Each of the 6 crystals that contain oxygen in the table has its density, mean nearest-neighbour distance and maximum atomic spin moment from a calculation with LAK, run in VASP 6.6.1.

| crystal | density (g/cm³) | mean nearest-neighbour distance (Å) | max. spin moment of an atom (μB) |
|---|---|---|---|
| GdScO3 (P3m1) | 6.352 | 2.19 | 6.698 |
| MnNiO2 (P2/m) | 5.895 | 2.17 | 4.455 |
| LaMnO3 (cubic perovskite) | 6.561 | 2.13 | 3.762 |
| NaNdZr2O6 (Fm-3m) | 5.188 | 2.25 | 2.988 |
| Ba2LaRuO6 (P-1) | 6.268 | 2.18 | 2.111 |
| TaVO4 (P2_1/c) | 7.199 | 2.00 | 1.868 |

As a rule, though not without exceptions, a larger mean nearest-neighbour distance goes with a lower density in this table. GdScO3 and MnNiO2 go against the tendency. With 2.19 Å against 2.17 Å, the mean nearest-neighbour distance of GdScO3 is larger, while its density, 6.352 g/cm³, is higher than that of MnNiO2, 5.895 g/cm³. Of all entries, TaVO4 shows the highest density and NaNdZr2O6 the lowest density.